Here are 13 crystals that contain barium. For each one the table gives the mean nearest-neighbour distance and formation energy. These are calculated values, from PBEsol runs in GPAW.

| crystal | structure | mean nearest-neighbour distance (Å) | formation energy (eV/atom) |
|---|---|---|---|
| Ba2LaNbO6 | P4/mmm | 2.26 | -2.84 |
| BaCuSnSe4 | I4mm | 2.75 | -0.51 |
| Ba3Zr3Sn2C2 | P-4m2 | 2.61 | -0.01 |
| BaZr2SnO6 | P4/mmm | 2.24 | -2.88 |
| Ba2NbSbSe6 | P-3m1 | 2.79 | -1.05 |
| BaGe2 | CdI2 type | 2.83 | -0.56 |
| BaAl2AuGe | I4mm | 2.74 | -0.59 |
| Ba2PdO3 | Immm | 2.24 | -2.00 |
| Ba2SiGe3 | Imm2 | 2.74 | -0.51 |
| BaSrWMoO8 | I-4 | 1.92 | -2.64 |
| Ba3Hf2TiO9 | P-3m1 | 2.20 | -3.33 |
| BaZr2PbO6 | P4/mmm | 2.25 | -2.94 |
| BaSn2PbO6 | P4/mmm | 2.21 | -1.87 |

Compare the mean nearest-neighbour distance with the formation energy. In most cases the crystal whose mean nearest-neighbour distance is larger also has the higher formation energy. Ba2NbSbSe6 and Ba3Zr3Sn2C2 break the pattern. With 2.79 Å against 2.61 Å, Ba2NbSbSe6 has the larger mean nearest-neighbour distance. Its formation energy of -1.05 eV/atom is lower than the -0.01 eV/atom of Ba3Zr3Sn2C2. Ba3Hf2TiO9 has a mean nearest-neighbour distance of 2.20 Å, and BaSn2PbO6 one of 2.21 Å. That is nearly the same. Yet the formation energy is -3.33 eV/atom for Ba3Hf2TiO9 and -1.87 eV/atom for BaSn2PbO6. Whether each crystal can be made is not shown by these calculations. Some exist only on paper.